Density, mean nearest-neighbour distance and formation energy for a set of crystals that contain germanium

The table below gives density, mean nearest-neighbour distance and formation energy for 18 crystals that contain germanium, calculated with PBE using CP2K. Keep in mind that the mean atomic mass is fixed by the formula alone and is not a calculated result.

```
crystal,mean atomic mass (u),density (g/cm³),mean nearest-neighbour distance (Å),formation energy (eV/atom)
Ti2GeO6 (C222),29.37,2.526,1.79,-2.487
ZrHfGe2O8 (I-4),45.25,7.060,1.86,-2.526
LaTaGe2O8 (I-4m2),49.43,6.295,1.86,-2.204
Ge3Sn3N8 (P-6),49.01,5.469,1.92,0.271
GeSnN2 (P2_1/c),54.84,5.145,1.95,0.154
Si11Ge (Cm),31.80,2.555,2.37,0.006
Si20Ge2SnPb (P1),43.04,3.261,2.39,0.099
Si2GeSn (P2_1/m),61.88,4.112,2.46,0.115
TiSiGe2 (P-4m2),55.30,3.843,2.47,0.360
Ti4Co7Ge6 (Im-3m),61.16,7.656,2.47,-0.437
PdRu3SiGe3 (Pm),81.95,8.976,2.48,-0.313
Ge7Sn3 (Imm2),86.45,5.193,2.56,0.049
ReGe2 (C2/m),110.49,11.111,2.57,0.048
Cr3Ge (Cu3Au type),57.15,7.729,2.59,0.216
Ge5Sn3 (Pm),89.91,5.199,2.61,0.072
TaWGe4 (P4/mmm),109.22,11.324,2.74,-0.011
BaPtGe (P2_13),135.01,8.246,2.74,-0.889
GeSnTeSe (P1),99.48,5.512,2.76,-0.246
```

The highest density here is that of TaWGe4, 11.324 g/cm³, and the lowest is that of Ti2GeO6, 2.526 g/cm³. Across the table, a higher mean atomic mass tends to go with a higher density. Si2GeSn and ZrHfGe2O8 go against this tendency. Si2GeSn has the higher mean atomic mass of the two (61.88 u against 45.25 u), yet its density (4.112 g/cm³) is lower than that of ZrHfGe2O8 (7.060 g/cm³). The lower density of Si2GeSn comes from the space its atoms occupy. Its volume per atom is 25.0 Å³, while for ZrHfGe2O8 it is 10.6 Å³, and this outweighs the heavier atoms of Si2GeSn. Likewise, the mean atomic mass of Ge5Sn3 (89.91 u) is higher than the mean atomic mass of Cr3Ge (57.15 u), whereas the density of Ge5Sn3 (5.199 g/cm³) is lower than that of Cr3Ge (7.729 g/cm³). The atoms of Ge5Sn3 are heavier than those of Cr3Ge, but each takes up 28.7 Å³, against 12.3 Å³ in Cr3Ge. That is why Ge5Sn3 has the lower density. PBE usually gives volumes slightly larger than measured ones, and so densities that are slightly too low.